**Table of mean nearest-neighbour distance and formation energy for crystals of space group P-6m2**

The table lists the calculated mean nearest-neighbour distance and formation energy of 9 crystals of space group P-6m2, obtained with PBEsol in VASP. Unlike the other columns, the mean atomic mass follows directly from the formula.

```
crystal     mean atomic mass (u)  mean nearest-neighbour distance (Å)  formation energy (eV/atom)
GaCu2Si2B                  43.97                                2.320                        0.61
Fe4HgPb                   105.19                                2.558                        0.49
Al2Ni7Pb2                  79.93                                2.414                       -0.07
CaZnGeSb2                  84.32                                2.774                       -0.23
HfMo5N6                    61.86                                2.146                       -0.60
Y2BiP3                     79.95                                2.843                       -0.85
TiTa2Nb2N5                 66.56                                2.196                       -1.42
Y4Sb2S3                    77.26                                2.779                       -1.57
Y2AlGaO6                   37.05                                1.959                       -3.10
```

The mean nearest-neighbour distance is largest for Y2BiP3 (2.843 Å) and smallest for Y2AlGaO6 (1.959 Å). In general, the mean atomic mass is higher for crystals whose mean nearest-neighbour distance is larger. Compared with Fe4HgPb, Y2BiP3 has the larger mean nearest-neighbour distance (2.843 Å against 2.558 Å), yet its mean atomic mass is lower, at 79.95 u against 105.19 u.

These calculations do not show whether all of these crystals can be made, and some exist only on paper.